Results for films that contain zirconium: work function and density of states near the Fermi level

Each of the 12 films that contain zirconium in the table has been treated with vdW-DF-C09 in SIESTA, and the work function and density of states near the Fermi level given there are the results of these calculations. For the structures themselves, a prior relaxation with PBEsol was used.

| crystal | crystal structure | film | work function (eV) | DOS within 0.2 eV of the Fermi level (states/eV per atom) |
|---|---|---|---|---|
| Zr2HfN3(10-10) | P-3m1 | 5.5 Å | 3.380 | 0.507 |
| ZrCuSn2(100) | P4/nmm | 4.1 Å | 4.111 | 0.457 |
| Zr2TaN3(10-10) | – | 8 Å, Ta at the surface | 3.430 | 0.328 |
| ZrCu2P2(0001) | P-3m1 | 12.2 Å | 4.715 | 0.181 |
| Zr2MoN3(10-10) | – | 8 Å, Mo at the surface | 3.636 | 0.607 |
| ZrRuP(010) | Pnma | 5.8 Å | 3.917 | 0.663 |
| ZrHfAs4(100) | Pmn2_1 | 5.5 Å | 4.514 | 0.428 |
| ZrTi5N6(100) | C2/m | 19.2 Å | 3.010 | 0.430 |
| ZrHfN2(11-20) | P-6m2 | 6.3 Å | 3.307 | 0.564 |
| ZrV2Pt2Si(110) | – | 8 Å, Zr at the surface | 3.344 | 0.705 |
| Zr2ZnAl2Ni(010) | C2/m | 7.6 Å | 3.753 | 0.913 |
| ZrN(10-10) | – | 8 Å, Zr at the surface | 2.725 | 0.360 |

No clear relation between work function and density of states near the Fermi level emerges from this table. Of the crystals listed, ZrCu2P2(0001) has the largest work function, at 4.715 eV, and ZrN(10-10) the smallest, at 2.725 eV.